Density of states near the Fermi level, net spin moment per atom and work function in films with (110) faces, computed values

The table lists density of states near the Fermi level, net spin moment per atom and work function for 13 films with (110) faces, all calculated at the LDA level with VASP. All calculations start from structures relaxed with PBEsol.

| crystal | crystal structure | film | DOS within 0.2 eV of the Fermi level (states/eV per atom) | net moment per atom (μB) | work function (eV) |
|---|---|---|---|---|---|
| Al2CoRu(110) | P4/mmm | 6.2 Å | 1.065 | 0.119 | 5.1 |
| MnRh2Sn(110) | Heusler | 6.6 Å | 0.781 | 1.077 | 4.8 |
| Fe2NiPt(110) | Pmmm | 8.5 Å | 0.996 | 1.620 | 5.4 |
| MnPd(110) | CsCl type | 17.4 Å | 0.577 | 2.178 | 4.8 |
| CoNi(110) | P4/mmm | 8.6 Å | 1.397 | 1.184 | 5.2 |
| CrCo2Si(110) | Heusler | 7.9 Å | 1.166 | 0.621 | 5.0 |
| MnAl2Fe(110) | P4/mmm | 8.1 Å | 1.000 | 0.851 | 4.8 |
| Mn2FeNi(110) | P4mm | 3.5 Å | 1.382 | 2.595 | 4.8 |
| Fe2CoNi(110) | P4/mmm | 6.1 Å | 1.052 | 1.960 | 5.2 |
| FePt(110) | P4/mmm | 9.5 Å | 0.954 | 1.635 | 5.3 |
| FeNi2Pt(110) | Pmmm | 6.3 Å | 1.145 | 1.165 | 5.5 |
| Fe3Si(110) | Fm-3m | 3.9 Å | 1.189 | 1.510 | 5.1 |
| FeNi(110) | P4/mmm | 10.5 Å | 1.010 | 1.610 | 5.0 |

Between Al2CoRu(110) (0.119 μB) and Mn2FeNi(110) (2.595 μB) lies the whole spread of net spin moment per atom in this table. For these entries, net spin moment per atom and density of states near the Fermi level appear unrelated. Mean net spin moment per atom: 0.971 μB for the 4 crystals that contain cobalt, 1.582 μB for all others.